## Calculated formation energy, density and mean nearest-neighbour distance for crystals that contain gallium

Below are the formation energy, density and mean nearest-neighbour distance of 11 crystals that contain gallium. None of these values is measured: each was calculated with PBEsol, using VASP.

```
crystal,structure,formation energy (eV/atom),density (g/cm³),mean nearest-neighbour distance (Å)
Ga2PN,Ima2,-0.259,4.9,2.0714
Al4Ga2AsN5,Cm,-0.895,4.4,1.9563
Al2GaSbAs2,Imm2,-0.288,4.4,2.4873
GaSb,I-4m2,0.009,7.0,2.8270
AlGa2Sb3As4P2,Cm,-0.080,5.3,2.4846
AlGaAg2Se2S2,P-4,-0.560,4.9,2.3795
Al2GaAu3Te6,Cm,-0.149,6.8,2.6388
GaBPN,Pmc2_1,-0.376,4.5,1.7923
Ga3BP2N2,P3m1,0.125,4.6,1.9823
Ga5SbAs3P,R3m,-0.257,5.2,2.4411
Ga4In2As5P,Cm,-0.266,5.3,2.4516
```

Crystals with a higher density tend to have a larger mean nearest-neighbour distance as well, although the trend is not perfect. Ga2PN and Al2GaSbAs2 go against this tendency. The density is higher for Ga2PN (4.9 g/cm³) than for Al2GaSbAs2 (4.4 g/cm³), whereas the mean nearest-neighbour distance of Ga2PN, 2.0714 Å, is smaller than that of Al2GaSbAs2, 2.4873 Å. The mean nearest-neighbour distance ranges from 1.7923 Å for GaBPN to 2.8270 Å for GaSb.